For this report, 11 crystals that contain carbon were studied. Their bulk modulus, mean nearest-neighbour distance, shear modulus and Poisson's ratio, as calculated with MACE-MPA-0+D3(BJ) in MACE 0.3.16, are shown in the table.

```json
[
  {"crystal": "SiC5N8 (R-3m)", "bulk modulus (GPa)": 306.33, "mean nearest-neighbour distance (Å)": 1.45, "shear modulus (GPa)": 150, "Poisson's ratio": 0.2901},
  {"crystal": "Si3SnC4 (P-43m)", "bulk modulus (GPa)": 184.30, "mean nearest-neighbour distance (Å)": 1.94, "shear modulus (GPa)": 115, "Poisson's ratio": 0.2418},
  {"crystal": "GeC3O8 (C2)", "bulk modulus (GPa)": 82.67, "mean nearest-neighbour distance (Å)": 1.41, "shear modulus (GPa)": 72, "Poisson's ratio": 0.1607},
  {"crystal": "GeC2O6 (C2)", "bulk modulus (GPa)": 117.41, "mean nearest-neighbour distance (Å)": 1.43, "shear modulus (GPa)": 72, "Poisson's ratio": 0.2460},
  {"crystal": "SiCO4 (F-43m)", "bulk modulus (GPa)": 186.00, "mean nearest-neighbour distance (Å)": 1.41, "shear modulus (GPa)": 70, "Poisson's ratio": 0.3318},
  {"crystal": "NbAlC2 (P6_3mc)", "bulk modulus (GPa)": 135.56, "mean nearest-neighbour distance (Å)": 2.02, "shear modulus (GPa)": 43, "Poisson's ratio": 0.3553},
  {"crystal": "Si2SnCO8 (Imm2)", "bulk modulus (GPa)": 126.52, "mean nearest-neighbour distance (Å)": 1.58, "shear modulus (GPa)": 32, "Poisson's ratio": 0.3824},
  {"crystal": "La4C4SO3 (Cm)", "bulk modulus (GPa)": 75.49, "mean nearest-neighbour distance (Å)": 2.02, "shear modulus (GPa)": 19, "Poisson's ratio": 0.3851},
  {"crystal": "NaAgCO3 (P6_3/mmc)", "bulk modulus (GPa)": 50.78, "mean nearest-neighbour distance (Å)": 1.70, "shear modulus (GPa)": 14, "Poisson's ratio": 0.3777},
  {"crystal": "BaCSIN (P2_1/m)", "bulk modulus (GPa)": 27.74, "mean nearest-neighbour distance (Å)": 2.09, "shear modulus (GPa)": 11, "Poisson's ratio": 0.3316},
  {"crystal": "Ba2C2S2IN2Cl (Pm)", "bulk modulus (GPa)": 30.50, "mean nearest-neighbour distance (Å)": 2.04, "shear modulus (GPa)": 10, "Poisson's ratio": 0.3579}
]
```

Looking at the Poisson's ratio, the two ends of the range are La4C4SO3 with 0.3851 and GeC3O8 with 0.1607. On the whole, the Poisson's ratio tends to be lower where the shear modulus is higher. An exception is Si2SnCO8: its shear modulus is higher than that of BaCSIN (32 GPa against 11 GPa), yet its Poisson's ratio is higher (0.3824 against 0.3316). The same kind of deviation appears for La4C4SO3 and Ba2C2S2IN2Cl. The shear modulus of La4C4SO3 is higher (19 GPa against 10 GPa), while its Poisson's ratio, 0.3851, is higher than the value of 0.3579 for Ba2C2S2IN2Cl. The calculations describe the crystals as they would be, but they do not show whether all of them can be made. Some exist only on paper.